# Computed values for films that contain arsenic: electron affinity, ionisation energy and minimum direct gap

This table lists the electron affinity, ionisation energy and minimum direct gap of 9 films that contain arsenic. All values were calculated with PBEsol in GPAW 26.7.0.

| crystal | crystal structure | film | electron affinity (eV) | ionisation energy (eV) | minimum direct gap (eV) |
|---|---|---|---|---|---|
| Al2B3AsN6(11-20) | – | 8 Å, As at the surface | 3.373 | 5.916 | 2.5 |
| Al2AsP(11-20) | R3m | 17.8 Å | 4.575 | 5.473 | 1.4 |
| AlGa4As5(100) | Imm2 | 4.0 Å | 3.712 | 5.335 | 1.6 |
| Ga2In2AsP2N(11-20) | – | 8 Å, N at the surface | 4.247 | 5.257 | 1.0 |
| GaAlAs2(110) | I-42d | 6.0 Å | 5.017 | 5.211 | 0.4 |
| ScAlIn2As4(11-20) | P3m1 | 6.3 Å | 4.110 | 5.033 | 1.0 |
| AlGa4SbAs4(010) | Cm | 8.2 Å | 4.090 | 4.966 | 0.9 |
| Cd2AsP(010) | – | 8 Å, P at the surface | 4.106 | 4.753 | 0.7 |
| Ga2SbAs(11-20) | R3m | 10.4 Å | 4.253 | 4.705 | 0.5 |

A rough rule holds in this set. A larger minimum direct gap tends to come with a higher ionisation energy. Treat it as a tendency only. The trend does not hold for every pair. Compare AlGa4SbAs4(010) with GaAlAs2(110). The minimum direct gap of AlGa4SbAs4(010) is 0.9 eV, that of GaAlAs2(110) is 0.4 eV. But the ionisation energy of AlGa4SbAs4(010) is lower, at 4.966 eV against 5.211 eV.